# Table of volume per atom, density of states near the Fermi level and elastic constant C33 for crystals of two elements

All values in the table were calculated with LDA using SIESTA. They cover the volume per atom, density of states near the Fermi level and elastic constant C33 of 9 crystals of two elements.

\begin{tabular}{lrrrr}
\hline
crystal & structure & volume per atom (Å³) & DOS within 0.2 eV of the Fermi level (states/eV per atom) & C33 (GPa) \\
\hline
CdSe & NiAs type & 22.3 & 0.1 & 130.5 \\
PdTe & NiAs type & 20.9 & 0.5 & 178.4 \\
Ag3Au2 & R-3m & 16.4 & 0.3 & 239.7 \\
SnC & R-3m & 16.3 & 0.1 & 272.7 \\
AlAu & R-3m & 16.2 & 0.3 & 265.9 \\
AlAg & R-3m & 15.8 & 0.3 & 228.4 \\
NbIr & P4/mmm & 15.3 & 0.8 & 500.4 \\
TaAl3 & I4/mmm & 15.1 & 0.1 & 305.4 \\
MoN & WC type & 9.8 & 0.5 & 815.5 \\
\hline
\end{tabular}

Crystals with a higher elastic constant C33 tend to have a smaller volume per atom. Compare SnC and AlAg: elastic constant C33 272.7 GPa and 228.4 GPa, volume per atom 16.3 Å³ and 15.8 Å³. Despite the higher elastic constant C33, SnC has the larger volume per atom. The elastic constant C33 ranges from 130.5 GPa for CdSe to 815.5 GPa for MoN.